The band gaps given below for 9 crystals of space group C2/m were obtained from PBEsol0 calculations performed with VASP 6.6.1. The atomic positions and cell parameters used were those obtained from a previous PBEsol relaxation. We note that the mean atomic mass follows from the composition and was not computed.

```
crystal,band gap (eV),mean atomic mass (u)
NaLa3Au2O6,4.70,77.47
HfO2,7.29,70.16
ZrHf2Sn3N8,1.86,65.46
Ba2NdNbO6,4.69,60.78
Sc2GaIn3N6,3.40,49.01
ZrO2,6.78,41.07
TiO2,5.11,26.62
LiCuO2,3.00,25.62
Li2AlCoO4,5.19,20.47
```

Across the table, the band gap is largest for HfO2 (7.29 eV) and smallest for ZrHf2Sn3N8 (1.86 eV). Within this set, the mean atomic mass shows no systematic dependence on the band gap.